I used the unnamed code with PBEsol to calculate the shortest interatomic distances of the 8 crystals of space group Fm-3m in this table. The mean atomic mass in the table is not a calculated result. It follows from the formula.

| crystal | shortest distance (Å) | mean atomic mass (u) |
|---|---|---|
| MoTe2 | 2.841 | 117.0 |
| In2Pt | 2.760 | 141.6 |
| CrSe2 | 2.634 | 70.0 |
| Rb2SnBr6 | 2.616 | 85.5 |
| Cs2YAgCl6 | 2.606 | 67.5 |
| Al2Pt | 2.553 | 83.0 |
| Rb3YF6 | 2.151 | 45.9 |
| Ba2FeMoO6 | 1.942 | 52.2 |

As a rule in this table, a larger shortest interatomic distance goes together with a higher mean atomic mass. One pair that does not fit is MoTe2 (shortest interatomic distance 2.841 Å, mean atomic mass 117.0 u) and In2Pt (shortest interatomic distance 2.760 Å, mean atomic mass 141.6 u). The shortest interatomic distance of MoTe2 is larger, and still its mean atomic mass is lower.